**Volume per atom and density: values for crystals of two elements**

Listed here are 8 crystals of two elements with their volume per atom and density. The values were calculated with revPBE+D3(BJ), using GPAW 26.7.0. Unlike the other columns, the mean atomic mass comes from the formula rather than from the calculations.

| crystal | structure | mean atomic mass (u) | volume per atom (Å³) | density (g/cm³) |
|---|---|---|---|---|
| BP | wurtzite | 20.9 | 11.3 | 3.07 |
| MoP | WC type | 63.5 | 13.8 | 7.63 |
| LiCl | rock salt | 21.2 | 15.8 | 2.23 |
| ZnS | wurtzite | 48.7 | 19.2 | 4.21 |
| SnS2 | CdI2 type | 60.9 | 21.7 | 4.66 |
| SnSe2 | CdI2 type | 92.2 | 25.0 | 6.13 |
| YSb | rock salt | 105.3 | 28.3 | 6.19 |
| TlCl | CsCl type | 119.9 | 30.5 | 6.54 |

- A higher mean atomic mass generally goes with a higher density in this table, with some exceptions.
- Compared with MoP, YSb has the higher mean atomic mass (105.3 u against 63.5 u) and yet the lower density (6.19 g/cm³ against 7.63 g/cm³).
- The lower density of YSb compared with MoP, despite its heavier atoms, follows from its larger volume per atom: 28.3 Å³ as opposed to 13.8 Å³. Since density is mean atomic mass over volume per atom, the extra volume more than offsets the greater mass.
- No crystal in the table exceeds the density of MoP, which is 7.63 g/cm³, and none falls below that of LiCl, which is 2.23 g/cm³.